Below are the mean nearest-neighbour distance and band gap of 11 films that contain zinc. All values were calculated with PBEsol in the unnamed code.

| crystal | crystal structure | film | mean nearest-neighbour distance (Å) | band gap (eV) |
|---|---|---|---|---|
| HfZnBi(110) | P4/mmm | 9.1 Å | 2.72 | 0.000 |
| ZnHg4Te4Se(11-20) | R3m | 4.5 Å | 2.64 | 1.389 |
| ZnCdTe2(010) | Cm | 4.4 Å | 2.61 | 2.155 |
| ZnHgTeSe(11-20) | P3m1 | 6.4 Å | 2.52 | 1.518 |
| ZnSnAsP(010) | Cc | 12.2 Å | 2.41 | 0.461 |
| Zn3Hg2TeS4(11-20) | – | 8 Å, Te at the surface | 2.37 | 1.511 |
| Zn2SeS(010) | Cm | 9.7 Å | 2.31 | 2.074 |
| ZnP2(010) | Pna2_1 | 10.2 Å | 2.23 | 0.000 |
| MgZn2N2(11-20) | P-3m1 | 9.9 Å | 1.93 | 0.437 |
| MgZnO2(100) | Cmmm | 11.6 Å | 1.91 | 0.000 |
| ZnGeO3(11-20) | R-3 | 5.0 Å | 1.86 | 2.073 |

The mean nearest-neighbour distance and the band gap did not appear to be related in any clear way here. The mean nearest-neighbour distance ranged from 1.86 Å for ZnGeO3(11-20) to 2.72 Å for HfZnBi(110).